Table of formation energy, Debye temperature and Young's modulus for crystals that contain fluorine

Below are the formation energy, Debye temperature and Young's modulus of 12 crystals that contain fluorine. All values come from calculations with PET-MAD-S 1.6 in UPET 0.3.1. The calculations say nothing about whether all of these crystals can be made. Some of them have so far only been described on paper.

```
crystal     structure  formation energy (eV/atom)  elastic Debye temperature (K)  Young's modulus (GPa)
Al3GaF12        Im-3m                      −3.617                         689.11                    187
HfNF              P-1                      −2.744                         326.09                    124
MgZnHF3          Cmcm                      −2.409                         509.55                    113
NaGaF4           Cmcm                      −2.982                         445.53                     91
SrCd3F8         Pm-3m                      −2.942                         314.83                     80
Ca3AsF3         Pm-3m                      −2.820                         410.75                     80
CsRbNaScF6     P4/nmm                      −3.619                         314.94                     60
NaAsF4           Cmmm                      −2.352                         337.81                     54
K2YTe2F          Cmmm                      −1.936                         206.00                     39
NaAgF2         P4/mmm                      −2.023                         233.15                     39
KGaF4           I-4m2                      −2.926                         286.17                     39
Ba4ClF7            Pm                      −3.981                         174.36                     27
```

Comparing the Young's modulus with the formation energy, no clear pattern appears in these data. The formation energy ranges from −3.981 eV/atom for Ba4ClF7 to −1.936 eV/atom for K2YTe2F.